**Calculated substitution energy and maximum gap near the Fermi level for point defects in crystals that contain selenium**

For 10 point defects in crystals that contain selenium, the substitution energy and maximum gap near the Fermi level given here were computed at the PBEsol level using VASP 6.6.1.

| crystal | crystal structure | defect | substitution energy (eV) | max. gap near the Fermi level (eV) |
|---|---|---|---|---|
| CrAgSe2 | R3m | Cu-doped, cell of 28 atoms | 0.1 | 0.2 |
| Cd4TeSe3 | Cm | Br-doped, cell of 32 atoms | 0.5 | 0.3 |
| Bi2Sb2Te3Se3 | – | Cl-doped, sheet, cell of 20 atoms | −0.5 | 0.3 |
| Zn2GaCuSe4 | I-42m | Hg-doped, cell of 32 atoms | 1.3 | 0.3 |
| MnSe | Immm | Cl-doped, +2% biaxial strain in the (11-20) plane, cell of 36 atoms | 0.1 | 0.4 |
| GaSe | – | Fe-doped, sheet, cell of 36 atoms | 2.2 | 0.6 |
| ZrSe2 | – | Sc-doped, sheet, cell of 36 atoms | 0.6 | 0.7 |
| La3CuGeSe7 | P6_3 | P-doped, cell of 24 atoms | 2.0 | 1.0 |
| Al2TeSe | – | Sb-doped, sheet, cell of 36 atoms | 2.2 | 1.2 |
| Li2AlInSe4 | I-4 | Hg-doped, cell of 32 atoms | 3.0 | 1.8 |

There is a general tendency for the maximum gap near the Fermi level to increase along with the substitution energy, with some departures from it. A case that does not fit is the comparison of Hg-doped Zn2GaCuSe4 (substitution energy 1.3 eV, maximum gap near the Fermi level 0.3 eV) with Cl-doped MnSe (substitution energy 0.1 eV, maximum gap near the Fermi level 0.4 eV), where the higher substitution energy is accompanied by a smaller maximum gap near the Fermi level. The defects are neutral, and their energies refer to atoms exchanged with the pure elements.